Films with (111) faces: band gap and electron affinity

Each row is one of 12 films with (111) faces. The band gap and electron affinity come from calculations with r2SCAN. The program was VASP 6.6.1.

| crystal | crystal structure | film | band gap (eV) | electron affinity (eV) |
|---|---|---|---|---|
| Mg3P2(111) | Pn-3m | 13.9 Å | 1.7 | 2.607 |
| K2S(111) | antifluorite | 12.7 Å | 2.6 | 0.779 |
| Si3Cl(111) | – | 9 Å, H-capped, Cl at the surface | 1.2 | 4.700 |
| Na2S(111) | antifluorite | 3.8 Å | 2.9 | 1.260 |
| Si3H(111) | – | 9 Å, H-capped, H at the surface | 1.3 | 3.617 |
| Cs2ZrI6(111) | Fm-3m | 13.3 Å | 2.2 | 3.683 |
| Sn(111) | diamond | 7.6 Å, H-capped | 0.5 | 4.307 |
| CaCl2(111) | fluorite | 11.5 Å | 5.7 | 2.017 |
| Cs2TeCl6(111) | Fm-3m | 18.1 Å | 3.0 | 3.243 |
| Na2PtH6(111) | Fm-3m | 12.5 Å | 4.2 | 1.932 |
| Cs2PtI6(111) | Fm-3m | 13.0 Å | 1.0 | 4.671 |
| K2Te(111) | antifluorite | 4.8 Å | 2.5 | 1.065 |

Here electron affinity and band gap mostly move in opposite directions. A larger electron affinity usually comes with a smaller band gap. CaCl2(111) is an exception. Its electron affinity is larger than that of K2S(111) (2.017 eV against 0.779 eV). Yet its band gap is larger: 5.7 eV against 2.6 eV. Cs2TeCl6(111) and K2Te(111) also break the pattern. Cs2TeCl6(111) has the larger electron affinity, at 3.243 eV against 1.065 eV. Yet its band gap is larger: 3.0 eV against 2.5 eV. For the 3 crystals that contain caesium, the electron affinity averages 3.866 eV. For all the others it averages 2.476 eV.